**Exercise: effective hole mass and lattice parameter a for a set of crystals of space group R3 that contain oxygen**

We begin with a table of 8 crystals of space group R3 that contain oxygen, giving the effective hole mass and lattice parameter a of each as calculated with PBEsol in the program SIESTA.

| crystal | hole mass (mₑ) | a (Å) |
|---|---|---|
| MgZnSi2O6 | 2.34 | 4.772 |
| MgZnGe2O6 | 2.38 | 5.013 |
| YAl3O6 | 1.05 | 5.042 |
| Zn2SiSnO6 | 2.09 | 5.103 |
| AlGaIn2O6 | 1.62 | 5.242 |
| MgZnSn2O6 | 2.05 | 5.340 |
| NaLiTaNbO6 | 2.67 | 5.350 |
| ScGaIn2O6 | 2.09 | 5.364 |

Knowing the effective hole mass of a crystal in this table tells us little about its lattice parameter a. Of the crystals listed, 4 contain zinc. Their mean lattice parameter a is 5.057 Å, against 5.249 Å for the others. Of all the crystals listed, ScGaIn2O6 has the largest lattice parameter a (5.364 Å) and MgZnSi2O6 the smallest (4.772 Å).